I calculated the band gap, elastic constant C33 and Young's modulus of 10 crystals that contain nitrogen with PBEsol in VASP, and the table below lists the results.

| crystal | band gap (eV) | C33 (GPa) | Young's modulus (GPa) |
|---|---|---|---|
| CsN3 (P4/mmm) | 3.82 | 52 | 14.8 |
| CuTeCN (R3m) | 1.39 | 158 | 38.2 |
| Y2ScAlN4 (P-42m) | 0.85 | 142 | 97.0 |
| HfCdN2 (P3m1) | 1.14 | 348 | 169.9 |
| MgPbN2 (R-3m) | 0.20 | 273 | 230.8 |
| MgSiN2 (I-42d) | 3.36 | 195 | 245.9 |
| ZnSiN2 (R-3m) | 2.23 | 500 | 325.5 |
| YScN2 (P4/nmm) | 0.00 | 373 | 332.8 |
| LuZrN2 (R-3m) | 0.00 | 426 | 408.4 |
| Hf2TiN3 (P-3m1) | 0.00 | 472 | 444.1 |

On the whole the Young's modulus falls as the band gap rises, with some exceptions. MgSiN2 and Y2ScAlN4 do not fit the trend: band gap 3.36 eV against 0.85 eV, yet Young's modulus 245.9 GPa against 97.0 GPa, so the Young's modulus of MgSiN2 is higher. ZnSiN2 and HfCdN2 likewise do not fit. I get a larger band gap for ZnSiN2 (2.23 eV) than for HfCdN2 (1.14 eV), and still the Young's modulus of ZnSiN2 (325.5 GPa) is higher than that of HfCdN2 (169.9 GPa).